### Films with (110) faces compared by surface energy, ionisation energy and mean nearest-neighbour distance

For this exercise we calculated the surface energy, ionisation energy and mean nearest-neighbour distance of 11 films with (110) faces with PBEsol+D3, using SIESTA, and collected the results in the table.

| crystal | crystal structure | film | surface energy (J/m²) | ionisation energy (eV) | mean nearest-neighbour distance (Å) |
|---|---|---|---|---|---|
| ZnF2(110) | rutile | 10.2 Å | 0.85 | 7.948 | 1.98 |
| In2Ge2O7(110) | C2/m | 10.6 Å | 1.14 | 7.335 | 1.85 |
| ZnS(110) | zinc blende | 5.8 Å | 0.88 | 6.028 | 2.29 |
| ZnO(110) | zinc blende | 9.7 Å | 1.60 | 5.885 | 1.92 |
| Zn2CdO3(110) | Cmc2_1 | 10.1 Å | 1.43 | 5.783 | 1.97 |
| Sn2IF3(110) | Cmcm | 4.1 Å | 0.29 | 5.690 | 2.32 |
| CdTe(110) | zinc blende | 13.8 Å | 0.42 | 5.316 | 2.77 |
| AlAs(110) | zinc blende | 16.2 Å | 1.01 | 5.265 | 2.45 |
| GaCuSe2(110) | I-42d | 7.9 Å | 0.70 | 5.135 | 2.38 |
| RbCl(110) | CsCl type | 8.2 Å | 0.39 | 5.082 | 3.34 |
| RbI(110) | CsCl type | 15.4 Å | 0.28 | 4.756 | 3.75 |

In most cases, the crystal with the larger mean nearest-neighbour distance has the lower ionisation energy. Compare ZnF2(110) with ZnO(110). Although ZnF2(110) has the larger mean nearest-neighbour distance of the two (1.98 Å against 1.92 Å), its ionisation energy of 7.948 eV is higher than the 5.885 eV of ZnO(110). Of the crystals in the table, ZnF2(110) has the highest ionisation energy, 7.948 eV, and RbI(110) has the lowest, 4.756 eV. If we take only the 4 crystals that contain zinc, we find a mean ionisation energy of 6.411 eV, compared with 5.511 eV for all others.